Crystals that contain antimony and their net spin moments per atom

The table lists the net spin moments per atom of 9 crystals that contain antimony, calculated with LDA in GPAW 26.7.0. The column for mean atomic mass is derived from the formula, not from the calculations.

```
crystal        structure  net moment per atom (μB)  mean atomic mass (u)
La2CoAuSb4         P-4m2                     0.213                 127.6
MnAuSb            P4/nmm                     0.871                 124.6
FeSb           NiAs type                     0.472                  88.8
MnSiSb2             P3m1                     0.805                  81.6
MnCoSb      half-Heusler                     1.000                  78.5
MnNi2Sb         P4_2/mmc                     1.008                  73.5
MnNi2Sb          Heusler                     0.908                  73.5
Mn2Co4SnSb          R-3m                     1.354                  73.3
Mn2Co4SiSb          R-3m                     1.230                  61.9
```

Mn2Co4SnSb shows the largest net spin moment per atom, 1.354 μB. At the other end, La2CoAuSb4 has the smallest net spin moment per atom, 0.213 μB. On the whole, the mean atomic mass and the net spin moment per atom move in opposite directions, with a higher mean atomic mass mostly matching a smaller net spin moment per atom. The tendency does not hold for MnAuSb and FeSb. Although MnAuSb has a higher mean atomic mass, 124.6 u compared with 88.8 u, its net spin moment per atom of 0.871 μB is larger than the 0.472 μB of FeSb.